Density, formation energy and maximum zone-centre phonon frequency without LO shift of crystals that contain silicon

The following table contains calculated density, formation energy and maximum zone-centre phonon frequency without LO shift for 6 crystals that contain silicon. All calculations used PBEsol and were run in GPAW.

```
crystal,density (g/cm³),formation energy (eV/atom),"max. phonon at Γ, no LO shift (cm⁻¹)"
HfSiC2 (R3m),7.333,0.01,780.61
Si3Ge7 (R3m),4.466,0.02,466.45
HfSiGe2 (P-4m2),5.969,0.41,329.50
HfRuSi (half-Heusler),9.541,-0.40,235.73
MgSiN2 (P3m1),3.061,-0.90,1052.63
Si3Ge (P3m1),3.140,0.02,489.77
```

The density ranges from 3.061 g/cm³ for MgSiN2 to 9.541 g/cm³ for HfRuSi. On the whole, the density tends to be lower where the maximum zone-centre phonon frequency without LO shift is higher. HfSiC2 and Si3Ge7 depart from this trend: HfSiC2 has the higher maximum zone-centre phonon frequency without LO shift (780.61 cm⁻¹ against 466.45 cm⁻¹), yet its density is higher (7.333 g/cm³ against 4.466 g/cm³). Taking the 3 entries that contain hafnium separately, we obtain a mean density of 7.614 g/cm³, against 3.556 g/cm³ for the rest of the table.